VASP calculations at the PBE+U level supplied the formation energy, maximum atomic spin moment and volume per atom of the 13 crystals of space group I4/mmm collected here. No calculation is behind the mean atomic mass. The formula of each crystal determines it.

| crystal | mean atomic mass (u) | formation energy (eV/atom) | max. spin moment of an atom (μB) | volume per atom (Å³) |
|---|---|---|---|---|
| Eu3Pt4Ge16 | 104.27 | -0.389 | 6.75 | 21.3 |
| La2V3Tl2O10 | 58.79 | -2.679 | 1.01 | 14.2 |
| Li5Ni2O2F5 | 19.93 | -2.611 | 1.75 | 8.8 |
| La2V3Ag2O10 | 47.43 | -2.521 | 1.02 | 12.5 |
| Eu3Ir4Ge16 | 103.78 | -0.339 | 6.74 | 20.9 |
| Sr2MnSbO6 | 44.79 | -2.568 | 3.83 | 13.0 |
| Rb2FeCuF6 | 40.43 | -2.568 | 4.34 | 16.1 |
| Cs3CoF6 | 57.17 | -2.744 | 3.27 | 21.8 |
| Sr5Fe2BiO10 | 51.04 | -2.493 | 4.08 | 14.7 |
| Ba4Cr3O10 | 50.90 | -2.589 | 2.60 | 13.8 |
| Rb4Mn3CoF12 | 39.68 | -2.928 | 4.67 | 15.6 |
| Li2Y2Mn3O10 | 30.38 | -2.494 | 3.05 | 10.7 |
| SrCa4Fe2O8 | 32.51 | -2.646 | 3.00 | 13.2 |

- No other crystal in the table reaches the maximum atomic spin moment of Eu3Pt4Ge16, 6.75 μB, and none falls below that of La2V3Tl2O10, 1.01 μB.
- Sorting the table by maximum atomic spin moment reveals a broad trend: crystals with a larger maximum atomic spin moment mostly have a larger volume per atom too.
- Li2Y2Mn3O10 and La2V3Tl2O10 do not fit the pattern. The maximum atomic spin moment of Li2Y2Mn3O10, 3.05 μB, is larger than that of La2V3Tl2O10, 1.01 μB, but its volume per atom is smaller: 10.7 Å³ versus 14.2 Å³.
- Averaged over the 8 crystals that contain oxygen, the maximum atomic spin moment comes to 2.54 μB. For the others it is 5.15 μB.

Calculations of this kind do not show whether all of these crystals can be made. Some of them exist only on paper.